Below are the Young's modulus, Poisson's ratio and volume per atom of 10 crystals of three elements. All values come from calculations with PET-OMat-S in UPET.

| crystal | Young's modulus (GPa) | Poisson's ratio | volume per atom (Å³) |
|---|---|---|---|
| Sc2ZrN3 (Immm) | 370.68 | 0.204 | 11.709 |
| YSc2N3 (Immm) | 319.71 | 0.195 | 12.627 |
| ZnCr4Ga (P4/nmm) | 163.56 | 0.148 | 12.822 |
| YAl3Ag2 (P6/mmm) | 100.55 | 0.306 | 19.284 |
| Al8SbAs7 (Pm) | 96.43 | 0.255 | 24.314 |
| Al2SbAs (Pca2_1) | 81.82 | 0.262 | 26.641 |
| MgSnS2 (Pmmm) | 78.40 | 0.287 | 21.612 |
| CrSe2O6 (P2_1/c) | 50.84 | 0.219 | 15.267 |
| Nb2Pd3S8 (Pbam) | 39.88 | 0.233 | 21.571 |
| Mn2TeS (R3m) | 17.95 | 0.387 | 26.366 |

At 0.387, the Poisson's ratio of Mn2TeS is the highest in the set. That of ZnCr4Ga, 0.148, is the lowest. In general, a larger volume per atom goes with a higher Poisson's ratio in this table.

Compare Al8SbAs7 and YAl3Ag2. Although the volume per atom of Al8SbAs7 is larger (24.314 Å³ against 19.284 Å³), its Poisson's ratio (0.255) is lower than the 0.306 of YAl3Ag2. Averaged over the 3 crystals that contain sulfur, the Poisson's ratio comes to 0.302. For the others the mean is 0.227. Although the volume per atom of Al2SbAs (26.641 Å³) is close to that of Mn2TeS (26.366 Å³), the Poisson's ratios are clearly apart, 0.262 and 0.387.